## Calculated change in volume per atom, maximum gap near the Fermi level and maximum atomic spin moment of point defects in crystals that contain cadmium

For 9 point defects in crystals that contain cadmium, I ran r2SCAN calculations in the unnamed code and collected the change in volume per atom, maximum gap near the Fermi level and maximum atomic spin moment in the table below.

| crystal | crystal structure | defect | change in volume (%) | max. gap near the Fermi level (eV) | max. spin moment of an atom (μB) |
|---|---|---|---|---|---|
| In2CdO4 | spinel | 6.25% Mg | -0.839 | 1.6 | 0.1 |
| MgCdSe2 | P3m1 | Sb-doped, cell of 36 atoms | 1.185 | 1.2 | 0.2 |
| BeCd3S4 | P-43m | Bi-doped, cell of 32 atoms | 2.905 | 0.8 | 0.2 |
| CdGeP2 | I-42d | 6.25% Si | 0.562 | 0.7 | 0.2 |
| Cd3TeSe2 | Cmc2_1 | Sb-doped, cell of 36 atoms | 1.039 | 0.6 | 0.2 |
| CdCuAgSiTe4 | I-4 | V-doped, cell of 40 atoms | 0.282 | 0.5 | 1.7 |
| CdTe | zinc blende | 12.5% Nb | 0.157 | 0.5 | 2.0 |
| Cd2AgCCl | P4mm | Ni-doped, cell of 30 atoms | -1.308 | 0.4 | 0.8 |
| Mg2ZnCd3O6 | Cm | Ag-doped, cell of 24 atoms | -1.198 | 0.4 | 0.3 |

There is a tendency for the maximum gap near the Fermi level to be smaller where the maximum atomic spin moment is larger. V-doped CdCuAgSiTe4 has a larger maximum atomic spin moment than Ag-doped Mg2ZnCd3O6 (1.7 μB vs. 0.3 μB), yet the maximum gap near the Fermi level of V-doped CdCuAgSiTe4 is larger: 0.5 eV vs. 0.4 eV. The 3 crystals that contain tellurium have a mean maximum atomic spin moment of 1.3 μB, against 0.3 μB for the rest.